Using PySCF 2.15.1 with LDA, we calculated the work function and density of states near the Fermi level of 9 films with (110) faces. Here are the numbers. For the structures, we relied on a prior relaxation with PBEsol.

| crystal | crystal structure | film | work function (eV) | DOS within 0.2 eV of the Fermi level (states/eV per atom) |
|---|---|---|---|---|
| K5In2Hg8(110) | – | 11 Å, In at the surface | 3.3 | 0.56 |
| GdAg(110) | CsCl type | 7.7 Å | 3.5 | 1.12 |
| In(110) | bcc | 13.2 Å | 4.2 | 0.57 |
| SiSn3(110) | I-42d | 8.4 Å | 4.6 | 0.43 |
| AgAu2(110) | – | 9 Å, Ag at the surface | 4.7 | 0.32 |
| AlGa2InCu2(110) | – | 8 Å, In at the surface | 4.7 | 0.43 |
| TaNb3(110) | Fm-3m | 4.6 Å | 5.0 | 1.33 |
| Nb2RhIr(110) | – | 8 Å, Ir at the surface | 5.0 | 1.13 |
| Au(110) | bcc | 11.5 Å | 5.6 | 0.30 |

The density of states near the Fermi level is highest for TaNb3(110) (1.33 states/eV per atom) and lowest for Au(110) (0.30 states/eV per atom). The density of states near the Fermi level does not follow the work function in any obvious way here.